### Density and mean nearest-neighbour distance across crystals of three elements

Listed are 10 crystals of three elements with their density and mean nearest-neighbour distance, as calculated with SevenNet-l3i5 in SevenNet 0.13.0. The mean atomic mass is derived from the formula rather than computed.

```json
[
  {"crystal": "La2CdCu2", "structure": "Cmmm", "density (g/cm³)": 7.014, "mean nearest-neighbour distance (Å)": 2.8516, "mean atomic mass (u)": 103.46},
  {"crystal": "MnGeO3", "structure": "R-3", "density (g/cm³)": 5.342, "mean nearest-neighbour distance (Å)": 1.9479, "mean atomic mass (u)": 35.11},
  {"crystal": "YMn2O4", "structure": "I4_1/a", "density (g/cm³)": 5.319, "mean nearest-neighbour distance (Å)": 2.0039, "mean atomic mass (u)": 37.54},
  {"crystal": "CdGeAs2", "structure": "I-42d", "density (g/cm³)": 5.270, "mean nearest-neighbour distance (Å)": 2.5350, "mean atomic mass (u)": 83.72},
  {"crystal": "Zn4Te3S", "structure": "P-43m", "density (g/cm³)": 5.179, "mean nearest-neighbour distance (Å)": 2.5202, "mean atomic mass (u)": 84.55},
  {"crystal": "Cd8Se5S3", "structure": "R3m", "density (g/cm³)": 5.066, "mean nearest-neighbour distance (Å)": 2.6265, "mean atomic mass (u)": 86.89},
  {"crystal": "Mg4CdO5", "structure": "R-3m", "density (g/cm³)": 4.620, "mean nearest-neighbour distance (Å)": 2.1564, "mean atomic mass (u)": 28.96},
  {"crystal": "SrZnF4", "structure": "P4/mmm", "density (g/cm³)": 4.600, "mean nearest-neighbour distance (Å)": 2.3218, "mean atomic mass (u)": 38.17},
  {"crystal": "ZnSeO4", "structure": "Cmcm", "density (g/cm³)": 4.453, "mean nearest-neighbour distance (Å)": 1.7349, "mean atomic mass (u)": 34.72},
  {"crystal": "LiZnP", "structure": "half-Heusler", "density (g/cm³)": 3.587, "mean nearest-neighbour distance (Å)": 2.4948, "mean atomic mass (u)": 34.43}
]
```

Where the mean nearest-neighbour distance is larger, the mean atomic mass is mostly higher as well. The trend does not hold for LiZnP and YMn2O4. With 2.4948 Å against 2.0039 Å, the mean nearest-neighbour distance of LiZnP is larger, while its mean atomic mass, 34.43 u against 37.54 u, is lower. Mg4CdO5 is a further exception: its mean nearest-neighbour distance is larger than that of MnGeO3 (2.1564 Å against 1.9479 Å), yet its mean atomic mass is lower (28.96 u against 35.11 u). The largest mean nearest-neighbour distance is found for La2CdCu2 and the smallest mean nearest-neighbour distance for ZnSeO4, at 2.8516 Å and 1.7349 Å.